Below are the distance to the site's neighbours and change in volume per atom of 10 point defects in crystals that contain tellurium. They come from PBE+D3(BJ) calculations in GPAW.

```
crystal	crystal structure	defect	mean distance to neighbours (Å)	change in volume (%)
Bi3TeSe2	P-3m1	25% P	2.760	-3.33
Te	P3_121	As-doped, +1.2% biaxial strain in the (0001) plane, cell of 27 atoms	2.702	-2.02
HfPtTeSe3	P3m1	16.7% P, −1% biaxial strain in the (0001) plane	2.403	-1.35
BiAsTe2Se	R3m	14.3% P	2.813	-1.15
BiTe	P-3m1	5.56% Se	3.201	-1.04
TaMoTe3S	P3m1	8.33% Bi	2.906	-0.38
Ga4TeSe3	P3m1	Hg-doped, cell of 32 atoms	2.773	0.10
TiPtTe2Se2	P3m1	25% Bi	2.755	0.14
CrSiTe3	R-3	Bi-doped, cell of 30 atoms	2.922	1.74
Pt2TeSe2S	Pm	25% Bi	2.745	3.30
```

The change in volume per atom does not follow the distance to the site's neighbours in any clear way here. Bi3TeSe2 with 25% P and TiPtTe2Se2 with 25% Bi have nearly the same distance to the site's neighbours, 2.760 Å and 2.755 Å. Their changes in volume per atom differ clearly: −3.33 % and 0.14 %.